## Substitution energy, change in volume per atom and distance to the site's neighbours computed for point defects in crystals that contain hafnium

Below are the substitution energy, change in volume per atom and distance to the site's neighbours of 21 point defects in crystals that contain hafnium. The calculations used r2SCAN+D3(BJ) as implemented in VASP.

| crystal | crystal structure | defect | substitution energy (eV) | change in volume (%) | mean distance to neighbours (Å) |
|---|---|---|---|---|---|
| HfIN | R-3m | Y-doped, cell of 24 atoms | 0.46 | 2.088 | 2.32 |
| HfTiSe2S2 | P2/m | Al-doped, cell of 24 atoms | 2.11 | -0.838 | 2.48 |
| HfTiTe2Se2 | Pm | Sb-doped, cell of 24 atoms | 1.34 | -0.708 | 2.85 |
| HfSnSe3S | P3m1 | Br-doped, cell of 24 atoms | -0.01 | 2.549 | 2.88 |
| HfSn2SeS5 | P3m1 | Cl-doped, cell of 36 atoms | -0.55 | -0.033 | 2.74 |
| ZrHf3Se3S5 | Cm | V-doped, cell of 24 atoms | 2.93 | -2.114 | 2.49 |
| HfSnSe4 | P-3m1 | Te-doped, cell of 24 atoms | 0.91 | 1.628 | 2.88 |
| HfS2 | CdI2 type | Gd-doped, cell of 27 atoms | 0.90 | 0.886 | 2.70 |
| ZrHfSe2S2 | P-3m1 | As-doped, cell of 24 atoms | 2.34 | -0.691 | 2.66 |
| ZrHfTeSe3 | Pm | Nb-doped, cell of 24 atoms | 2.37 | -2.250 | 2.65 |
| ZrHfTe2Se2 | P-3m1 | Nb-doped, cell of 24 atoms | 1.52 | -1.959 | 2.82 |
| Hf3SeS5 | P3m1 | As-doped, cell of 36 atoms | 2.96 | 0.205 | 2.64 |
| Hf2SeS3 | P3m1 | In-doped, cell of 24 atoms | 4.80 | -0.732 | 2.61 |
| Hf4TeSe7 | P3m1 | P-doped, cell of 36 atoms | 2.16 | -1.336 | 2.53 |
| ZrHf2S6 | P-3m1 | Cl-doped, cell of 36 atoms | -0.21 | -0.175 | 2.67 |
| HfTiS4 | P3m1 | V-doped, cell of 24 atoms | 1.83 | -0.796 | 2.42 |
| Hf2TeSeS2 | Pm | Y-doped, cell of 24 atoms | -0.42 | 1.862 | 2.84 |
| ZrHfTeS3 | P3m1 | V-doped, cell of 24 atoms | 3.59 | -3.128 | 2.45 |
| Hf2Se3S | Pm | Te-doped, cell of 24 atoms | 0.96 | 1.942 | 2.87 |
| HfTe2 | CdI2 type | Ge-doped, cell of 27 atoms | 2.71 | -2.218 | 2.67 |
| HfPtSe4 | P-3m1 | Sn-doped, cell of 24 atoms | -0.09 | 2.708 | 2.68 |

The substitution energy ranges from -0.55 eV for Cl-doped HfSn2SeS5 to 4.80 eV for In-doped Hf2SeS3. Compared pair by pair, the crystal whose change in volume per atom is larger usually has the lower substitution energy. As-doped Hf3SeS5 and Nb-doped ZrHfTe2Se2 go against this tendency. As-doped Hf3SeS5 has the larger change in volume per atom (0.205 % against -1.959 %), yet its substitution energy is higher: 2.96 eV against 1.52 eV. Also compare Te-doped Hf2Se3S with Cl-doped ZrHf2S6. Although the change in volume per atom of Te-doped Hf2Se3S is larger (1.942 % versus -0.175 %), its substitution energy is higher (0.96 eV versus -0.21 eV). Averaged over the 3 crystals that contain tin, the substitution energy is 0.12 eV. For the rest it is 1.79 eV. The defects carry no charge. Atoms removed or added are exchanged with the pure elements.